## Change in volume per atom and distance to the site's neighbours of point defects in crystals that contain cadmium

Below, the table shows the change in volume per atom and distance to the site's neighbours of 7 point defects in crystals that contain cadmium, as we calculate them with Stillinger-Weber in LAMMPS 22 Jul 2025.

```
crystal     crystal structure                      defect  change in volume (%)  mean distance to neighbours (Å)
ZnCdSe2                  P3m1  Te-doped, cell of 36 atoms                   1.3                           2.6719
Cd4TeSe3                   Cm   S-doped, cell of 32 atoms                  −0.7                           2.5791
CdHg2Te2Se               P3m1   S-doped, cell of 24 atoms                  −1.0                           2.5959
CdSe                 wurtzite                    6.25% Zn                  −1.2                           2.4999
Cd3HgTe4                P-43m  Se-doped, cell of 32 atoms                  −1.2                           2.6622
Cd2SeS                   P3m1  Zn-doped, cell of 32 atoms                  −1.2                           2.4632
CdHgS2                 Pna2_1  Zn-doped, cell of 32 atoms                  −1.4                           2.3967
```

As a rule, the table shows a larger change in volume per atom for crystals whose distance to the site's neighbours is larger. The trend breaks for Se-doped Cd3HgTe4 and S-doped Cd4TeSe3. Although the distance to the site's neighbours of Se-doped Cd3HgTe4 is larger (2.6622 Å, compared with 2.5791 Å for S-doped Cd4TeSe3), the change in volume per atom of Se-doped Cd3HgTe4 is smaller (−1.2 %, compared with −0.7 %). With a distance to the site's neighbours of 2.6719 Å for Te-doped ZnCdSe2 and 2.6622 Å for Se-doped Cd3HgTe4, the two crystals are almost equal in this respect, yet the change in volume per atom is 1.3 % for Te-doped ZnCdSe2 and −1.2 % for Se-doped Cd3HgTe4. Of all the crystals here, Te-doped ZnCdSe2 shows the largest change in volume per atom, at 1.3 %, while Zn-doped CdHgS2 shows the smallest change in volume per atom, at −1.4 %.